# Table of computed volume per atom and density for crystals of space group Cm that contain arsenic

We compute the volume per atom and density of 12 crystals of space group Cm that contain arsenic with PBEsol, using the unnamed plane-wave code, and collect the results in the table below. We obtain the mean atomic mass from the chemical formula, not from the calculations.

```
crystal	volume per atom (Å³)	mean atomic mass (u)	density (g/cm³)
Al3Ga3AsP5	20.7	43	3.48
Al2Ga2AsP3	20.9	45	3.59
Al5Ga3As4N4	16.5	44	4.41
Al2Ga3InAs6	23.6	69	4.86
Ga3AlAs4	22.7	67	4.90
Zn3Ga3Sb2AsS3	23.0	68	4.94
AlGa2InSb2AsP	26.2	79	5.00
AlIn2BAs4	22.7	71	5.19
AlIn3As4	26.7	84	5.21
Ga5SbAs4	23.8	77	5.38
YScAsTe	24.0	84	5.81
GeSnAsP	20.8	74	5.94
```

With 5.94 g/cm³, GeSnAsP reaches the highest density of the set. Al3Ga3AsP5 marks the other end with 3.48 g/cm³. A higher mean atomic mass mostly goes with a higher density in this set. AlIn3As4 and GeSnAsP illustrate a departure: the mean atomic mass is 84 u for AlIn3As4 and 74 u for GeSnAsP, but the density of AlIn3As4 (5.21 g/cm³) is lower than that of GeSnAsP (5.94 g/cm³). AlIn3As4 contains heavier atoms than GeSnAsP yet has the lower density. The reason is the space each atom occupies, 26.7 Å³ for AlIn3As4 against 20.8 Å³ for GeSnAsP, because density is the mean atomic mass divided by this volume.